### Crystals with the rock-salt structure, calculated lattice parameter a, formation energy and Fermi velocity

Using VASP 6.6.1 with PBEsol, we computed the lattice parameter a, formation energy and Fermi velocity of 13 crystals with the rock-salt structure. The table gives the values. The mean atomic mass needed no calculation beyond the formula.

```json
[
  {"crystal": "HoSb", "a (Å)": 6.13, "mean atomic mass (u)": 143.3, "formation energy (eV/atom)": -0.9007, "mean Fermi velocity (×10⁵ m/s)": 0.3},
  {"crystal": "VB", "a (Å)": 4.25, "mean atomic mass (u)": 30.9, "formation energy (eV/atom)": -0.4459, "mean Fermi velocity (×10⁵ m/s)": 4.4},
  {"crystal": "TiP", "a (Å)": 4.93, "mean atomic mass (u)": 39.4, "formation energy (eV/atom)": -1.1747, "mean Fermi velocity (×10⁵ m/s)": 5.2},
  {"crystal": "LaO", "a (Å)": 5.09, "mean atomic mass (u)": 77.5, "formation energy (eV/atom)": -2.9927, "mean Fermi velocity (×10⁵ m/s)": 7.2},
  {"crystal": "CuS", "a (Å)": 4.81, "mean atomic mass (u)": 47.8, "formation energy (eV/atom)": -0.1574, "mean Fermi velocity (×10⁵ m/s)": 7.9},
  {"crystal": "ZrO", "a (Å)": 4.54, "mean atomic mass (u)": 53.6, "formation energy (eV/atom)": -2.4746, "mean Fermi velocity (×10⁵ m/s)": 8.0},
  {"crystal": "TaO", "a (Å)": 4.45, "mean atomic mass (u)": 98.5, "formation energy (eV/atom)": -1.0467, "mean Fermi velocity (×10⁵ m/s)": 8.1},
  {"crystal": "PdTe", "a (Å)": 5.51, "mean atomic mass (u)": 117.0, "formation energy (eV/atom)": -0.2861, "mean Fermi velocity (×10⁵ m/s)": 9.5},
  {"crystal": "GaSe", "a (Å)": 5.43, "mean atomic mass (u)": 74.3, "formation energy (eV/atom)": -0.3915, "mean Fermi velocity (×10⁵ m/s)": 10.2},
  {"crystal": "BP", "a (Å)": 4.29, "mean atomic mass (u)": 20.9, "formation energy (eV/atom)": 0.5498, "mean Fermi velocity (×10⁵ m/s)": 10.9},
  {"crystal": "BiTe", "a (Å)": 6.40, "mean atomic mass (u)": 168.3, "formation energy (eV/atom)": -0.0743, "mean Fermi velocity (×10⁵ m/s)": 12.2},
  {"crystal": "SbTe", "a (Å)": 6.24, "mean atomic mass (u)": 124.7, "formation energy (eV/atom)": -0.0015, "mean Fermi velocity (×10⁵ m/s)": 13.5},
  {"crystal": "AsTe", "a (Å)": 5.85, "mean atomic mass (u)": 101.3, "formation energy (eV/atom)": 0.0704, "mean Fermi velocity (×10⁵ m/s)": 15.2}
]
```

Of the crystals in the table, BiTe had the largest lattice parameter a (6.40 Å) and VB the smallest lattice parameter a (4.25 Å). In most cases, the crystals with the larger lattice parameter a also showed the higher mean atomic mass. The trend did not hold for TiP and TaO: TiP had the larger lattice parameter a (4.93 Å, against 4.45 Å for TaO), but its mean atomic mass, 39.4 u, was lower than that of TaO, 98.5 u. In the series AsTe 5.85 Å, SbTe 6.24 Å, BiTe 6.40 Å, where one element moved down its group, the lattice parameter a increased at every step.